I calculated the gap between filled and empty levels, change in volume per atom and substitution energy of 9 selenium-doped crystals that contain sulfur with PBEsol, using the unnamed code, and collected the results in the table below.

\begin{tabular}{lrrrrr}
\hline
crystal & crystal structure & defect & gap between filled and empty levels (eV) & change in volume (\%) & substitution energy (eV) \\
\hline
TiS2 & Fd-3m & Se-doped, cell of 48 atoms & 0.000 & 0.433 & 0.4 \\
ZnCd2Hg3Te3S3 & Cm & Se-doped, cell of 36 atoms & 0.000 & 0.706 & -0.1 \\
Cu2ZnSnS4 & I-42m & Se-doped, cell of 32 atoms & 0.131 & 2.047 & 3.1 \\
Ag3AsS4 & Pmn2\_1 & Se-doped, cell of 32 atoms & 0.182 & 0.786 & 0.2 \\
CaZrS3 & Pnma & Se-doped, cell of 40 atoms & 0.390 & 0.622 & 0.5 \\
CdCu2SiS4 & Pmn2\_1 & Se-doped, cell of 32 atoms & 1.009 & 1.079 & 0.4 \\
ZnS & zinc blende & Se-doped, cell of 32 atoms & 2.013 & 0.962 & 0.4 \\
CuCSN & R3m & Se-doped, cell of 32 atoms & 2.045 & 1.798 & 0.6 \\
SrSO3 & P2\_1/m & Se-doped, cell of 30 atoms & 4.051 & 1.414 & 1.6 \\
\hline
\end{tabular}

On the whole, a larger change in volume per atom goes with a higher substitution energy in this table. This does not hold for Se-doped ZnCd2Hg3Te3S3 and Se-doped TiS2: Se-doped ZnCd2Hg3Te3S3 has the larger change in volume per atom of the two, 0.706 % against 0.433 %, and still the lower substitution energy, -0.1 eV against 0.4 eV. Of all the crystals here, Se-doped Cu2ZnSnS4 has the highest substitution energy (3.1 eV) and Se-doped ZnCd2Hg3Te3S3 the lowest substitution energy (-0.1 eV).

All defects I list are neutral. Their energies assume that atoms are exchanged with the pure elements.